### Computed elastic constant C11, Young's modulus, elastic constant C12 and mean nearest-neighbour distance of crystals that contain calcium

The values below were calculated, not measured. They cover elastic constant C11, Young's modulus, elastic constant C12 and mean nearest-neighbour distance for 8 crystals that contain calcium and were obtained with rev-vdW-DF2 in CP2K 2026.2.

```
crystal,C11 (GPa),Young's modulus (GPa),C12 (GPa),mean nearest-neighbour distance (Å)
CaGeO3 (cubic perovskite),298.02,285.84,96.57,2.05
CaO (rock salt),218.48,191.43,56.04,2.41
CaHfAs2 (R-3m),141.50,124.19,35.70,2.79
CaYAsS (P4/mmm),131.89,120.99,58.46,2.88
CaAl2 (cubic Laves),106.08,97.00,25.61,2.99
CaYSbS (P4/mmm),105.16,96.80,54.11,2.98
CaTe (rock salt),91.56,63.05,13.08,3.18
Ca3Te2Se (P-6m2),75.21,64.94,26.22,3.10
```

Where the Young's modulus was higher, the mean nearest-neighbour distance was mostly smaller. The comparison of CaAl2 with CaYSbS ran the other way. With 97.00 GPa against 96.80 GPa, CaAl2 had the higher Young's modulus, yet its mean nearest-neighbour distance of 2.99 Å was larger than the 2.98 Å of CaYSbS. The largest mean nearest-neighbour distance was found for CaTe, at 3.18 Å. The smallest mean nearest-neighbour distance was that of CaGeO3, at 2.05 Å.